### Data set of maximum shift of a host atom and defect formation energy for calcium vacancies

For 13 calcium vacancies, the table reports the maximum shift of a host atom and defect formation energy. These are calculated values: the unnamed code was used with PBEsol throughout.

| crystal | crystal structure | defect | max. shift of a host atom (Å) | defect formation energy (eV) |
|---|---|---|---|---|
| Ca3GeO | Imma | Ca vacancy (11-fold site), cell of 29 atoms | 0.396 | 2.1 |
| Ca2Al3As3 | P4mm | Ca vacancy (next to 8 Al and 4 As), cell of 31 atoms | 0.278 | 1.5 |
| Ca2CuBr2O2 | – | Ca vacancy, sheet, cell of 27 atoms | 0.222 | 6.3 |
| Ca3SnO | Pm-3m | Ca vacancy, cell of 34 atoms | 0.181 | 2.3 |
| Ca2VO3 | C2/m | Ca vacancy, cell of 47 atoms | 0.176 | 2.4 |
| Ca6SiBiN2 | Fm-3m | Ca vacancy, cell of 39 atoms | 0.160 | 4.0 |
| CaCuO2 | P4/mmm | Ca vacancy, cell of 31 atoms | 0.139 | 7.1 |
| Ca3As2P | P-62m | Ca vacancy (site 2 of 2), cell of 35 atoms | 0.131 | 4.0 |
| CaTiO3 | cubic perovskite | Ca vacancy, cell of 39 atoms | 0.121 | 8.1 |
| BaCaAu2Sb2 | P-3m1 | Ca vacancy, cell of 23 atoms | 0.119 | 3.3 |
| Ca2Al7Cu | P4mm | Ca vacancy (next to 16 Al), cell of 39 atoms | 0.114 | 2.8 |
| CaHg | Cmmm | Ca vacancy, +1% biaxial strain in the (110) plane, cell of 31 atoms | 0.084 | 1.0 |
| CaCuP | P6_3/mmc | Ca vacancy, cell of 23 atoms | 0.072 | 3.6 |

Comparing the defect formation energy with the maximum shift of a host atom across the table, no clear pattern appears.

Defect energies are given for neutral defects, with atoms exchanged with the pure elements.